Here we turn to 6 crystals of space group R3m that contain nitrogen. Their minimum direct gaps, as calculated with r2SCAN in GPAW 26.7.0, are listed in the table that follows. The starting point for these calculations was a set of structures already relaxed with PBE. Only the mean atomic mass stands apart from the calculated values, because it is determined by the formula.

| crystal | mean atomic mass (u) | minimum direct gap (eV) |
|---|---|---|
| B2PN | 16.7 | 1.5 |
| ZnSiN2 | 30.4 | 1.0 |
| MgGeN2 | 31.2 | 0.4 |
| Ge2SiN4 | 32.8 | 2.3 |
| Ge2SnN4 | 45.7 | 1.1 |
| HfGe2N4 | 54.3 | 1.1 |

The minimum direct gap is largest for Ge2SiN4, where it reaches 2.3 eV, and smallest for MgGeN2, where it comes to 0.4 eV. In this table, the minimum direct gap and the mean atomic mass show no clear relation to each other.